### Films that contain selenium compared by mean nearest-neighbour distance and band gap

Calculations with PBE in the unnamed code provided the mean nearest-neighbour distance and band gap of 10 films that contain selenium, which are summarized in the table below.

```
crystal               crystal structure                     film  mean nearest-neighbour distance (Å)  band gap (eV)
PdSe2(100)                         Pbca                   15.8 Å                               2.4844          0.000
Nb2Se3(010)                      P2_1/m                    6.9 Å                               2.4978          0.000
In2TeSe(110)                     P4/mmm                    6.1 Å                               2.9209          0.000
Ta4InTe4Se4(001)                  F-43m                    5.6 Å                               2.6399          0.000
ZnNiSe2(11-20)                     R-3m                    3.6 Å                               2.3318          0.000
HgSe(110)                   zinc blende                    4.4 Å                               2.6136          1.112
Cd3Hg2SeS4(11-20)                   R3m                    6.4 Å                               2.5250          1.272
Mg2Zn3SnSe3S3(10-10)               P31m                    6.0 Å                               2.4074          1.373
K2Au2GeSe4(010)                       –  10 Å, Se at the surface                               2.6212          1.451
Mg3HgSeS3(11-20)                   P3m1                    4.1 Å                               2.4797          2.599
```

Comparing the mean nearest-neighbour distance with the band gap across the table reveals no consistent pattern. A similar mean nearest-neighbour distance does not imply a similar band gap here. For Ta4InTe4Se4(001) the mean nearest-neighbour distance is 2.6399 Å and the band gap 0.000 eV, for K2Au2GeSe4(010) the mean nearest-neighbour distance is 2.6212 Å and the band gap 1.451 eV. Among these crystals, In2TeSe(110) has the largest mean nearest-neighbour distance (2.9209 Å), while ZnNiSe2(11-20) has the smallest (2.3318 Å).